Collected below are the transverse speed of sound and elastic constant C13 of 6 crystals of space group I-4m2 that contain phosphorus, obtained from PBE calculations carried out with the unnamed plane-wave code.

| crystal | transverse speed of sound (km/s) | C13 (GPa) |
|---|---|---|
| AlGa4P5 | 3.71 | 54.32 |
| Al3As2P | 3.63 | 52.77 |
| GaIn4P5 | 2.75 | 47.16 |
| Ga3As2P | 3.04 | 45.05 |
| In3AsP2 | 2.43 | 41.86 |
| In3As2P | 2.29 | 39.92 |

The highest transverse speed of sound in the table, 3.71 km/s, belongs to AlGa4P5, whereas In3As2P has the lowest, 2.29 km/s. The table shows a general tendency for the elastic constant C13 to rise with the transverse speed of sound, even if individual crystals depart from it. Counter to this trend, the transverse speed of sound of Ga3As2P (3.04 km/s) is higher than that of GaIn4P5 (2.75 km/s), and yet the elastic constant C13 of Ga3As2P (45.05 GPa) is lower than that of GaIn4P5 (47.16 GPa). Splitting the table, one finds a mean transverse speed of sound of 2.49 km/s among the 3 crystals that contain indium and of 3.46 km/s among the others. Replacing one element by the next member below it in the same group, as in Al3As2P 3.63 km/s, Ga3As2P 3.04 km/s, In3As2P 2.29 km/s, lowers the transverse speed of sound at every step.